## Table of sulfur interstitials with defect formation energy, gap between filled and empty levels and maximum shift of a host atom

The numbers below are calculated, not measured: defect formation energy, gap between filled and empty levels and maximum shift of a host atom for 11 sulfur interstitials, obtained with PBEsol in VASP.

```
crystal,crystal structure,defect,defect formation energy (eV),gap between filled and empty levels (eV),max. shift of a host atom (Å)
Mg3ZnTe2S2,Cmm2,"S interstitial, cell of 33 atoms",0.134,1.66,1.910
Tl3SbS3,R3m,"S interstitial, cell of 29 atoms",0.432,1.07,1.282
TiS2,Fd-3m,"S interstitial, cell of 25 atoms",1.133,0.08,1.090
Mg6SeS5,P3m1,"S interstitial, cell of 37 atoms",1.140,2.23,1.473
Zn2Cd2Se3S,Pm,"S interstitial, cell of 33 atoms",1.142,0.96,1.172
ZnHgS2,P3m1,"S interstitial, cell of 37 atoms",1.254,0.54,1.046
ZrTiS4,P2_1/m,"S interstitial, cell of 25 atoms",1.471,0.43,0.374
SrS2,I4/mcm,"S interstitial, cell of 25 atoms",1.533,1.19,0.857
ZnCu2SnSe2S2,Fmm2,"S interstitial, cell of 33 atoms",1.708,0.00,1.104
Sc2SO2,P6_3/mmc,"S interstitial, cell of 31 atoms",3.893,0.80,0.997
MgS,rock salt,"S interstitial, cell of 33 atoms",5.539,2.42,0.965
```

If you sort by gap between filled and empty levels, the S interstitial in MgS comes out on top with 2.42 eV and the S interstitial in ZnCu2SnSe2S2 at the bottom with 0.00 eV. If you compare the maximum shift of a host atom column with the gap between filled and empty levels column, there is no clear pattern between them in this set. The mean gap between filled and empty levels is 2.10 eV for the 3 crystals that contain magnesium and 0.63 eV for all the others. For clarity: the defects carry no charge, and the energies assume atoms are exchanged with the pure elements.